**Calculated mean nearest-neighbour distance, effective electron mass and effective hole mass for a set of crystals that contain phosphorus**

Using PBEsol within GPAW, we calculated the mean nearest-neighbour distance, effective electron mass and effective hole mass of 9 crystals that contain phosphorus. The results are collected in the table.

| crystal | structure | mean nearest-neighbour distance (Å) | electron mass (mₑ) | hole mass (mₑ) |
|---|---|---|---|---|
| AlInAsP | R3m | 2.47 | 0.1 | 0.155 |
| Al4AsP3 | Amm2 | 2.38 | 0.3 | 0.320 |
| Al4Sb2AsP | I-4 | 2.47 | 0.3 | 0.263 |
| MgPbP2 | I-42d | 2.55 | 0.1 | 0.161 |
| Al2AsP | Ima2 | 2.40 | 0.3 | 0.293 |
| LiZnP | half-Heusler | 2.46 | 0.3 | 0.218 |
| CaMgPb2P4 | I-4 | 2.61 | 0.1 | 0.254 |
| InBSbP | R3m | 2.19 | 0.3 | 0.158 |
| B6P5N | P31m | 1.79 | 0.3 | 0.383 |

Of all entries, CaMgPb2P4 shows the largest mean nearest-neighbour distance, 2.61 Å, whereas the mean nearest-neighbour distance of B6P5N, 1.79 Å, is the smallest. Crystals with a larger mean nearest-neighbour distance tend to have a smaller effective electron mass. Although AlInAsP and LiZnP have nearly the same mean nearest-neighbour distance (2.47 Å and 2.46 Å), their effective electron mass differs clearly, at 0.1 mₑ and 0.3 mₑ.